## Table of band gaps for crystals that contain germanium

The table lists band gaps for 18 crystals that contain germanium, calculated with G0W0@PBE in VASP 6.6.1. All crystal structures had been relaxed with PBE before these calculations. Unlike the other columns, the mean atomic mass follows from the formula alone. Calculations of this kind do not show whether all of these crystals can be made, and some exist only on paper.

\begin{tabular}{lrr}
\hline
crystal & band gap (eV) & mean atomic mass (u) \\
\hline
GeO2 (I4\_1/amd) & 4.031 & 34.9 \\
SiGeO4 (I-4m2) & 5.475 & 27.5 \\
TiGe3O8 (Cmmm) & 1.194 & 32.8 \\
SiGe (Ama2) & 0.832 & 50.4 \\
GeSnC6 (P-42m) & 1.437 & 32.9 \\
Si5Ge (Imm2) & 1.040 & 35.5 \\
In2Ge2O7 (C2/m) & 3.233 & 44.3 \\
Si10GeSn (Cm) & 0.908 & 39.3 \\
TiGeO3 (cubic perovskite) & 3.139 & 33.7 \\
Zr2SiGeO8 (I-4) & 5.823 & 34.3 \\
YScSiGeO7 (P1) & 6.569 & 31.5 \\
Hf2NiPtGe2 (P-4m2) & 0.709 & 126.0 \\
GeSiC2 (P6\_3mc) & 3.043 & 31.2 \\
ZrGe3O8 (C222) & 4.139 & 36.4 \\
Si3GeO8 (P2/m) & 6.103 & 23.7 \\
GeO2 (P4\_2/mnm) & 2.939 & 34.9 \\
Si2Ge (I-4m2) & 1.012 & 42.9 \\
Ge2TeS (Pm) & 0.528 & 76.2 \\
\hline
\end{tabular}

A larger band gap mostly goes with a lower mean atomic mass. One case against the tendency is ZrGe3O8 versus TiGe3O8: band gap 4.139 eV against 1.194 eV, but mean atomic mass 36.4 u against 32.8 u, so the mean atomic mass of ZrGe3O8 is higher. Values of band gap run from 0.528 eV (Ge2TeS) up to 6.569 eV (YScSiGeO7).